# Table of longitudinal speed of sound, volume per atom and Poisson's ratio: crystals that contain aluminium

For 13 crystals that contain aluminium, the longitudinal speed of sound, volume per atom and Poisson's ratio were calculated with PET-OMat-S using UPET, and the table gives the results.

| crystal | structure | longitudinal speed of sound (km/s) | volume per atom (Å³) | Poisson's ratio |
|---|---|---|---|---|
| Li2AlGaTe4 | Pc | 3.292 | 30.7 | 0.286 |
| AlGa10InSb8As4 | P1 | 4.087 | 28.3 | 0.243 |
| Al2SbP | Pmm2 | 5.614 | 25.1 | 0.261 |
| Ti2TaAl2W3 | C2 | 4.907 | 16.2 | 0.321 |
| Sc5Al2InN8 | I-4m2 | 7.534 | 13.7 | 0.334 |
| AlCoIr2 | P3m1 | 5.228 | 13.5 | 0.259 |
| Al2CuRh | P4/mmm | 5.672 | 13.4 | 0.336 |
| Al3PN2 | I-4m2 | 9.085 | 13.4 | 0.275 |
| Al3NiRu | I4mm | 6.802 | 13.3 | 0.261 |
| TiAl3CoNiRh2 | Amm2 | 5.748 | 13.2 | 0.371 |
| AlIn4N5 | C2/m | 6.217 | 12.2 | 0.261 |
| La2AlRuO6 | R-3 | 6.166 | 11.9 | 0.344 |
| Hf2NbAlO8 | Cmm2 | 6.847 | 11.7 | 0.280 |

As the longitudinal speed of sound increases, the volume per atom mostly decreases. Sc5Al2InN8 and TiAl3CoNiRh2 run against this tendency: Sc5Al2InN8 has the higher longitudinal speed of sound (7.534 km/s against 5.748 km/s), yet its volume per atom is larger, 13.7 Å³ against 13.2 Å³. At 30.7 Å³, the volume per atom of Li2AlGaTe4 is the largest in the set, and at 11.7 Å³, that of Hf2NbAlO8 is the smallest. The longitudinal speed of sound barely differs between Al2SbP (5.614 km/s) and Al2CuRh (5.672 km/s), while the volume per atom does: 25.1 Å³ against 13.4 Å³.